# Minimum direct gap, volume per atom and density of crystals that contain sulfur

The numbers in this table are calculated, not measured: minimum direct gap, volume per atom and density for 7 crystals that contain sulfur, from PBE runs in GPAW 26.7.0. The mean atomic mass doesn't depend on the calculations at all. It follows from the formula.

```
crystal            mean atomic mass (u)  minimum direct gap (eV)  volume per atom (Å³)  density (g/cm³)
Bi2SO2 (I4/mmm)                   96.40                      1.6                  18.1              8.8
ZrHfS4 (Pmmn)                     66.33                      0.8                  20.7              5.3
Zn3HgS4 (P3m1)                    65.62                      0.8                  21.7              5.0
MgZn5Cd2S8 (P3m1)                 52.03                      1.6                  21.9              3.9
Mg8SeS7 (P3m1)                    31.11                      2.6                  23.5              2.2
MgCdSeS (R3m)                     61.94                      1.6                  26.3              3.9
Cd8Te6SeS (Pmm2)                 110.99                      0.5                  33.6              5.5
```

- The density runs from 2.2 g/cm³ for Mg8SeS7 up to 8.8 g/cm³ for Bi2SO2.
- Density and mean atomic mass tend to go up together here: where the density is higher, the mean atomic mass is mostly higher as well.
- Bi2SO2 and Cd8Te6SeS don't fit this. The density of Bi2SO2 is higher (8.8 g/cm³ vs. 5.5 g/cm³), but its mean atomic mass of 96.40 u is lower than the 110.99 u of Cd8Te6SeS.
- Cd8Te6SeS ends up less dense than Bi2SO2 even with heavier atoms. This is down to volume per atom, which is 33.6 Å³ for Cd8Te6SeS and 18.1 Å³ for Bi2SO2.

Usually PBE overestimates volumes slightly compared with measurement, and densities are slightly low as a result.